Electron affinity, minimum direct gap, surface energy and ionisation energy of films with (11-20) faces

So what's in the table: 11 films with (11-20) faces, with electron affinity, minimum direct gap, surface energy and ionisation energy for each, worked out using PBE+D3 in CP2K.

| crystal | crystal structure | film | electron affinity (eV) | minimum direct gap (eV) | surface energy (J/m²) | ionisation energy (eV) |
|---|---|---|---|---|---|---|
| LaLuO3(11-20) | P3m1 | 7.5 Å | 1.3 | 3.021 | 1.27 | 4.1 |
| Zn3SeS2(11-20) | P3m1 | 5.8 Å | 3.5 | 2.295 | 0.65 | 5.8 |
| BaGeF6(11-20) | R-3m | 11.2 Å | 3.6 | 5.386 | 0.36 | 9.0 |
| InSb(11-20) | wurtzite | 9.4 Å | 3.7 | 1.001 | 0.44 | 4.7 |
| GaInSbP(11-20) | R3m | 4.2 Å | 3.8 | 1.625 | 0.54 | 5.1 |
| HgCdTe2(11-20) | P3m1 | 6.9 Å | 3.8 | 1.421 | 0.27 | 5.2 |
| Si2GeSnC2(11-20) | P3m1 | 3.5 Å | 4.0 | 0.804 | 0.80 | 4.5 |
| CdPbS2(11-20) | R-3m | 6.0 Å | 4.1 | 0.525 | 0.70 | 4.6 |
| Ge2SnPb(11-20) | P3m1 | 8.9 Å | 4.3 | 0.581 | 0.62 | 4.5 |
| CdHgSeS(11-20) | R3m | 6.5 Å | 4.4 | 1.177 | 0.44 | 5.6 |
| Ga2AsN(11-20) | R3m | 5.5 Å | 4.6 | 0.675 | 0.61 | 4.9 |

BaGeF6(11-20) has the largest minimum direct gap here, 5.386 eV. At the other end is CdPbS2(11-20), with 0.525 eV. Electron affinity and minimum direct gap mostly pull in opposite directions in this table. One exception is CdHgSeS(11-20) against Si2GeSnC2(11-20): CdHgSeS(11-20) has the larger electron affinity (4.4 eV versus 4.0 eV), but its minimum direct gap is larger, 1.177 eV versus 0.804 eV.